We calculated the band gaps of 13 crystals of space group I4_1/amd with HSE06 in VASP 6.6.1, and the table summarizes the results. Before these calculations, the structures were relaxed with a different method, r2SCAN. Unlike the other columns, the mean atomic mass follows from the chemical formula and needs no calculation.

```
crystal  mean atomic mass (u)  band gap (eV)
ZrO2                       41            5.6
LaVO4                      42            4.5
YVO4                       34            4.4
BaLi2O2                    37            4.2
NbBO4                      28            4.2
TiO2                       27            3.6
SrCu2O2                    49            3.2
BaAg2O2                    77            3.1
ZrS2                       52            1.1
TaO2                       71            0.0
TiSe2                      69            0.0
SbO2                       51            0.0
Sn                        119            0.0
```

Of the crystals in the table, 10 contain oxygen. Their mean band gap is 3.3 eV, while the others average 0.4 eV. Crystals with a higher mean atomic mass mostly have a smaller band gap, though this is a tendency and not a strict rule. ZrO2 and TiO2 go against this trend. ZrO2 has the higher mean atomic mass of the two (41 u against 27 u), yet its band gap (5.6 eV) is larger than that of TiO2 (3.6 eV).